**Table of defect formation energy and maximum shift of a host atom for phosphorus interstitials in crystals that contain phosphorus**

So far I have finished 8 phosphorus interstitials in crystals that contain phosphorus. The table shows their defect formation energy and maximum shift of a host atom, all calculated with PBE in VASP.

```
crystal,crystal structure,defect,defect formation energy (eV),max. shift of a host atom (Å)
Ir2P,antifluorite,"P interstitial, cell of 25 atoms",1.89,0.10
B2SbP,P3m1,"P interstitial, cell of 37 atoms",3.68,0.62
InP3,R-3m,"P interstitial, cell of 33 atoms",2.15,0.84
CdP2,Pna2_1,"P interstitial, cell of 25 atoms",2.10,0.89
Al5GaP6,C222,"P interstitial, cell of 25 atoms",3.25,1.07
BP,wurtzite,"P interstitial, cell of 37 atoms",8.19,1.11
Al3InP4,P3m1,"P interstitial, cell of 33 atoms",2.93,1.26
Zn3Sn2PbP6,P-4m2,"P interstitial, cell of 25 atoms",1.21,1.67
```

I see no clear relation between defect formation energy and maximum shift of a host atom in this table. The P interstitial in BP comes out with the highest defect formation energy in the table, 8.19 eV, while the lowest defect formation energy, 1.21 eV, belongs to the P interstitial in Zn3Sn2PbP6.

For the defects, which are neutral, I give energies for atoms exchanged with the pure elements.